**Calculated lattice parameter c and Debye temperature for crystals of space group Pm**

This file holds lattice parameter c and Debye temperature for 12 crystals of space group Pm. The values come from r2SCAN calculations run in VASP 6.6.1.

| crystal | c (Å) | elastic Debye temperature (K) |
|---|---|---|
| Al2In2BiAs3 | 8.5440 | 266 |
| AlInSbAs | 7.5172 | 269 |
| Al2GaInSb2As2 | 7.4080 | 284 |
| In4AsP3 | 7.2779 | 287 |
| Al3GaSb4 | 7.5299 | 287 |
| AlGaSbAs | 7.2541 | 319 |
| Al2Ga2Sb2AsP | 7.1982 | 335 |
| Y3AlN4 | 6.6134 | 406 |
| Al3GaAs2P2 | 7.8830 | 448 |
| AlIn3N4 | 5.9728 | 456 |
| Al4AsP3 | 6.7481 | 509 |
| AlGa2BP2N2 | 5.8110 | 649 |

The Debye temperature is highest for AlGa2BP2N2 and lowest for Al2In2BiAs3. The values are 649 K and 266 K. As a rule of thumb, a larger lattice parameter c comes with a lower Debye temperature in this table. Some crystals do not follow it. One exception is Al3GaAs2P2. It has a larger lattice parameter c than In4AsP3 (7.8830 Å against 7.2779 Å), but its Debye temperature is higher (448 K against 287 K). The 3 crystals that contain nitrogen have a mean Debye temperature of 504 K. The others have a mean of 334 K.